Here are 9 crystals of two elements. We calculated their density, density of states near the Fermi level and volume per atom with SCAN+rVV10, using VASP 6.6.1. The mean atomic mass is just the formula, worked out. No calculation needed.

| crystal | structure | density (g/cm³) | DOS within 0.2 eV of the Fermi level (states/eV per atom) | mean atomic mass (u) | volume per atom (Å³) |
|---|---|---|---|---|---|
| FeSe | rock salt | 6.36 | 1.613 | 67.41 | 17.60 |
| Zn6Mo | Fm-3m | 7.49 | 0.575 | 69.75 | 15.47 |
| HfSi2 | P6_422 | 8.23 | 0.333 | 78.22 | 15.79 |
| NiO | CsCl type | 7.23 | 1.005 | 37.35 | 8.57 |
| CoPt | P4/mmm | 16.38 | 0.704 | 127.01 | 12.88 |
| MoB | I4_1/amd | 8.66 | 0.305 | 53.38 | 10.23 |
| KO2 | I4/mmm | 2.49 | 1.584 | 23.70 | 15.81 |
| VSi2 | P6_422 | 4.76 | 0.543 | 35.70 | 12.44 |
| TaSi2 | P6_422 | 9.22 | 0.337 | 79.04 | 14.23 |

Put the mean atomic mass next to the density. Mostly, when one goes up, so does the other. The trend isn't perfect. Compare Zn6Mo with MoB. Mean atomic mass: 69.75 u and 53.38 u. Density: 7.49 g/cm³ and 8.66 g/cm³. So Zn6Mo has the higher mean atomic mass, but its density is lower. Why is Zn6Mo less dense than MoB? Its atoms are heavier, after all. The answer is space. Each atom in Zn6Mo takes 15.47 Å³, against 10.23 Å³ in MoB. Density is mean atomic mass over volume per atom. So the extra room wins. For the density, the two ends are CoPt at 16.38 g/cm³ and KO2 at 2.49 g/cm³.